**Crystals of space group P2_1/m: density, band gap and mean nearest-neighbour distance**

For 9 crystals of space group P2_1/m I have put together the density, band gap and mean nearest-neighbour distance below. None of these numbers are measured. They come from r2SCAN+rVV10 calculations run in the unnamed code.

| crystal | density (g/cm³) | band gap (eV) | mean nearest-neighbour distance (Å) |
|---|---|---|---|
| Al2Cu | 4.614 | 0.00 | 2.578 |
| MgSnO2 | 4.637 | 2.04 | 2.025 |
| Ge2TeS | 5.145 | 0.28 | 2.514 |
| ZrSe3 | 5.659 | 0.61 | 2.541 |
| GeSnSe2 | 5.666 | 0.85 | 2.617 |
| CdSnO2 | 6.523 | 0.70 | 2.109 |
| GePbSe2 | 6.867 | 0.31 | 2.784 |
| WMoTeS3 | 6.906 | 0.69 | 2.453 |
| HfSe3 | 7.301 | 0.52 | 2.533 |

Of the crystals in the table, HfSe3 has the highest density (7.301 g/cm³) and Al2Cu the lowest density (4.614 g/cm³). There is no clear pattern linking the density to the band gap in these data. Although Al2Cu and MgSnO2 hardly differ in density (4.614 g/cm³, 4.637 g/cm³), they differ clearly in band gap (0.00 eV, 2.04 eV).